Computed density, formation energy and volume per atom for crystals of space group Pm

For 9 crystals of space group Pm, the table gives the density, formation energy and volume per atom as calculated with PBEsol in the unnamed code.

```
crystal       density (g/cm³)  formation energy (eV/atom)  volume per atom (Å³)
MgScGaSnN4              4.887                      -0.734                13.325
PdPt3Si3Ge             11.646                      -0.657                15.124
Co2PdIrSi4              8.544                      -0.656                12.847
Pt2SiGe                13.112                      -0.620                15.542
Co4Ni4Si5Ge3            7.136                      -0.514                12.054
Ti4W3MoSi8              7.780                      -0.469                14.188
Co8Si3Ge                8.315                      -0.449                10.457
NiAuPd2Si4              8.344                      -0.411                14.449
V3Mn3Pb2               10.192                       0.218                14.909
```

Of the crystals listed, Pt2SiGe has the largest volume per atom, at 15.542 Å³, and Co8Si3Ge the smallest volume per atom, at 10.457 Å³. As a tendency, crystals whose density is higher also have a larger volume per atom. A counterexample is Co8Si3Ge, whose density of 8.315 g/cm³ is higher than the 4.887 g/cm³ of MgScGaSnN4, while its volume per atom, 10.457 Å³, is smaller than the 13.325 Å³ found for MgScGaSnN4. In g/cm³, density equals 1.6605 times the mean atomic mass in u over the volume per atom in Å³.